I ran 10 crystals of space group R-3m through the unnamed code at the r2SCAN level. The table gives their density of states near the Fermi level and Fermi velocity. All crystal structures come from an earlier relaxation with PBE. The mean atomic mass isn't a calculated result. It follows from the formula.

| crystal | mean atomic mass (u) | DOS within 0.2 eV of the Fermi level (states/eV per atom) | mean Fermi velocity (×10⁵ m/s) |
|---|---|---|---|
| TaW3 | 183.12 | 0.3 | 7.6 |
| In2CN | 63.91 | 0.4 | 5.0 |
| In2SbP | 95.59 | 0.5 | 8.0 |
| TiMoN2 | 42.96 | 0.5 | 5.3 |
| NbMoN2 | 54.22 | 0.7 | 5.5 |
| FeCo | 57.39 | 0.8 | 3.5 |
| Co3Ir | 92.25 | 0.9 | 3.9 |
| Ni3Sn | 73.70 | 0.9 | 2.6 |
| FeNi3 | 57.98 | 0.9 | 3.4 |
| CoPd | 82.68 | 1.1 | 3.7 |

The highest Fermi velocity in the table belongs to In2SbP (8.0 ×10⁵ m/s). The lowest belongs to Ni3Sn (2.6 ×10⁵ m/s). There is a rough inverse trend. A higher density of states near the Fermi level mostly comes with a lower Fermi velocity. The trend breaks for NbMoN2 and In2CN. Their densities of states near the Fermi level are 0.7 states/eV per atom and 0.4 states/eV per atom, their Fermi velocities 5.5 ×10⁵ m/s and 5.0 ×10⁵ m/s. So NbMoN2 has the higher density of states near the Fermi level but a higher Fermi velocity. I split the table. The 3 crystals that contain cobalt average 3.7 ×10⁵ m/s in Fermi velocity. The remaining ones average 5.3 ×10⁵ m/s.